Crystals that contain cobalt: computed densities

The densities of 17 crystals that contain cobalt, calculated at the PBE level with Quantum ESPRESSO, are listed in the table. The values of the mean atomic mass are derived from the composition alone and are not results of the calculations.

```
crystal,structure,density (g/cm³),mean atomic mass (u)
BeCo2O3,Imm2,5.000,29.15
FeCoB2,Pmc2_1,7.217,34.10
CoCuGe2O6,R3,5.931,36.37
BaCo2AsPO8,R3,4.743,37.62
AlCo,CsCl type,6.165,42.96
CrFeCoMo3B4,Pm,8.243,49.79
V2CoRuSi2,Pmn2_1,6.810,53.01
ZrCo2Si2,I4/mmm,6.517,53.05
Sc2Co2SiSn,Fmm2,6.019,59.10
Rb4CoAuC4,P-3m1,3.959,64.58
TiNb3Co8,P-4m2,8.780,66.50
CoAs2,Pa-3,7.233,69.59
TiNbCo9W,P4mm,10.173,71.25
AlCoRu2,P-3m1,8.983,72.01
Co2CuAg,P-6m2,9.183,72.32
Co2NiIr,Pmm2,12.757,92.19
Co7Ir3,P3m1,13.339,98.92
```

As a general tendency, crystals whose mean atomic mass is higher also have a higher density. An exception is provided by Rb4CoAuC4 and FeCoB2: Rb4CoAuC4 has the higher mean atomic mass (64.58 u against 34.10 u), yet its density is lower (3.959 g/cm³ against 7.217 g/cm³). Rb4CoAuC4 is found to be less dense than FeCoB2, although its atoms are heavier. This is explained by the larger volume per atom of Rb4CoAuC4, 27.1 Å³ against 7.8 Å³. A mean density of 5.225 g/cm³ is found for the 3 crystals that contain oxygen, and of 8.241 g/cm³ for the others.